Using SevenNet 0.13.0 with SevenNet-0, Young's modulus, bulk modulus and lattice parameter a were computed for 9 crystals with the half-Heusler structure that contain silicon, and these values make up the table below. Only the mean atomic mass was obtained without calculation, simply from the formula.

| crystal | Young's modulus (GPa) | bulk modulus (GPa) | a (Å) | mean atomic mass (u) |
|---|---|---|---|---|
| HfNiSi | 123.0 | 152.2 | 5.8050 | 88.4 |
| HfCoSi | 152.8 | 167.1 | 5.7745 | 88.5 |
| PdPtSi | 112.9 | 179.6 | 5.7385 | 109.9 |
| TaNiSi | 83.8 | 159.0 | 5.6322 | 89.2 |
| NiPtSi | 78.7 | 183.6 | 5.5492 | 94.0 |
| CoPtSi | 120.0 | 203.1 | 5.5327 | 94.0 |
| CoMoSi | 70.8 | 183.5 | 5.5276 | 61.0 |
| CoSiGe | 50.6 | 138.3 | 5.4965 | 53.2 |
| VNiSi | 109.9 | 171.0 | 5.4631 | 45.9 |

Reading down the column, HfCoSi has the highest Young's modulus, 152.8 GPa, and CoSiGe the lowest, 50.6 GPa. Next, set lattice parameter a against Young's modulus. On the whole, the crystals with a larger lattice parameter a are those with a higher Young's modulus. Compare TaNiSi with CoPtSi. With 5.6322 Å against 5.5327 Å, TaNiSi has the larger lattice parameter a, and still its Young's modulus is lower: 83.8 GPa against 120.0 GPa.